## Films that contain carbon and their work function, surface energy, density of states near the Fermi level and mean nearest-neighbour distance

Calculations with PBEsol, run in VASP, provide the work function, surface energy, density of states near the Fermi level and mean nearest-neighbour distance of the 11 films that contain carbon listed below.

```
crystal          crystal structure    film  work function (eV)  surface energy (J/m²)  DOS within 0.2 eV of the Fermi level (states/eV per atom)  mean nearest-neighbour distance (Å)
Sr2AuC(001)                   Cmcm   5.0 Å               3.060                    0.6                                                      1.469                                 2.69
Hf2TiC3(001)                  Immm  19.1 Å               3.426                    3.8                                                      0.251                                 2.20
Hf4CN3(11-20)                 R-3m   6.4 Å               3.507                    3.3                                                      0.449                                 2.14
MgBC(11-20)                  P-6m2   4.3 Å               3.542                    1.8                                                      0.169                                 1.83
Hf4CN(100)                    Cmmm  11.3 Å               3.624                    2.6                                                      0.655                                 2.21
TiTaCN(11-20)                  R3m   7.7 Å               3.673                    3.3                                                      0.437                                 2.07
TiC(10-10)                P6_3/mmc  12.4 Å               3.761                    2.0                                                      0.142                                 2.04
TaC(11-20)                 WC type   6.0 Å               4.009                    2.9                                                      0.494                                 2.11
HfTi2CN2(10-10)              P-3m1   8.0 Å               4.052                    3.2                                                      0.403                                 2.02
W6C5(010)                     C2/m   9.1 Å               4.779                    3.1                                                      0.471                                 2.11
LiC6(10-10)                 P6/mmm  11.2 Å               5.555                    4.1                                                      0.281                                 1.51
```

As a rule, those crystals whose mean nearest-neighbour distance is larger have a work function that is smaller. An exception is W6C5(010) compared with MgBC(11-20). Its mean nearest-neighbour distance is larger: 2.11 Å versus 1.83 Å. Its work function is larger: 4.779 eV versus 3.542 eV.